The maximum zone-centre phonon frequency without LO shift, elastic constant C11, density and elastic constant C12 shown here were obtained from PBE calculations in VASP for 6 crystals that contain niobium.

```
crystal	structure	max. phonon at Γ, no LO shift (cm⁻¹)	C11 (GPa)	density (g/cm³)	C12 (GPa)
TaNbC	P3m1	629.60	440.01	11.249	150
NbMo3N4	Pm-3m	383.59	588.50	8.768	193
NbB2	P6/mmm	778.62	592.52	6.762	120
K2NbBiO6	Fm-3m	761.99	300.64	5.634	47
NaLiNb2O4	P-3m1	675.81	388.31	5.564	106
Mg4NbAlO8	I-4	814.92	116.38	3.175	89
```

The density ranged from 3.175 g/cm³ for Mg4NbAlO8 to 11.249 g/cm³ for TaNbC. Crystals with a higher density tended to have a higher elastic constant C12 as well. This did not hold for TaNbC and NbMo3N4. The density of TaNbC was higher, 11.249 g/cm³ against 8.768 g/cm³, yet its elastic constant C12 was lower, 150 GPa against 193 GPa. It should be kept in mind that calculations of this kind cannot tell whether every one of these crystals can be made. Some have only been proposed on paper.